**On the electron affinity, ionisation energy, surface energy and minimum direct gap of films with (10-10) faces that contain oxygen**

The table that follows gives calculated values of electron affinity, ionisation energy, surface energy and minimum direct gap for 6 films with (10-10) faces that contain oxygen. All calculations were run in SIESTA 5.4.2 with PBEsol.

| crystal | crystal structure | film | electron affinity (eV) | ionisation energy (eV) | surface energy (J/m²) | minimum direct gap (eV) |
|---|---|---|---|---|---|---|
| MgO(10-10) | wurtzite | 11.4 Å | 2.352 | 5.206 | 1.53 | 3.005 |
| LaScO3(10-10) | P6_3/mmc | 12.9 Å | 2.308 | 5.216 | 0.79 | 3.075 |
| ScGaO3(10-10) | P6_3/mmc | 5.7 Å | 4.250 | 5.635 | 0.98 | 1.965 |
| MgCd2O3(10-10) | P-3m1 | 5.6 Å | 4.946 | 5.666 | 1.62 | 0.941 |
| ZnO(10-10) | wurtzite | 8.4 Å | 4.534 | 5.789 | 1.24 | 1.255 |
| GaInO3(10-10) | P6_3/mmc | 11.4 Å | 5.134 | 6.005 | 1.11 | 0.999 |

Crystals with a larger electron affinity tend to have a smaller minimum direct gap. Counter to this trend, the electron affinity of GaInO3(10-10) (5.134 eV) is larger than that of MgCd2O3(10-10) (4.946 eV), and yet the minimum direct gap of GaInO3(10-10) (0.999 eV) is larger than that of MgCd2O3(10-10) (0.941 eV).